**The formation energy and density of states near the Fermi level of crystals that contain ruthenium**

Here are 15 crystals that contain ruthenium with their formation energy and density of states near the Fermi level. None of these numbers were measured. They come from PBEsol calculations run in SIESTA 5.4.2. Unlike the other values, the mean atomic mass is fixed by the formula alone.

| crystal | structure | mean atomic mass (u) | formation energy (eV/atom) | DOS within 0.2 eV of the Fermi level (states/eV per atom) |
|---|---|---|---|---|
| Al6Cu2Ru | P-3m1 | 43 | -0.195 | 0.383 |
| Al2CuRu | P4/mmm | 55 | -0.478 | 0.302 |
| LaRu2SbO6 | R3 | 56 | -1.662 | 0.587 |
| ZnRuP2 | R3m | 57 | 0.058 | 0.721 |
| Al2RhRu | Heusler | 64 | -0.895 | 0.292 |
| Ba2TaRuO6 | Fm-3m | 65 | -2.728 | 0.352 |
| Zr2NiRuSi2 | R-3m | 66 | -0.376 | 0.384 |
| PtRuS4 | Cmmm | 71 | -0.256 | 0.915 |
| RuBiO3 | R3c | 72 | -1.067 | 0.598 |
| HfRuN2 | P-6m2 | 77 | -0.586 | 0.666 |
| MnCoRu2 | P3m1 | 79 | 0.079 | 1.179 |
| LiIn2Ru | Heusler | 84 | -0.139 | 0.500 |
| Ru6SiGe2 | P-6 | 87 | -0.026 | 0.829 |
| CoNiPtRu | Pmmm | 103 | 0.107 | 1.608 |
| NiPdPtRu | Pmmm | 115 | 0.140 | 1.509 |

In most cases, the crystal with the higher density of states near the Fermi level also has the higher formation energy. The tendency does not hold for LaRu2SbO6 and Al2CuRu. With 0.587 states/eV per atom against 0.302 states/eV per atom, LaRu2SbO6 has the higher density of states near the Fermi level, but with -1.662 eV/atom against -0.478 eV/atom, its formation energy is lower. Group the crystals by whether they contain oxygen. The 3 that do have a mean formation energy of -1.819 eV/atom. The others have -0.214 eV/atom.

Whether all of these crystals can be made is a separate question. These calculations do not answer it. Some of the crystals are known only on paper.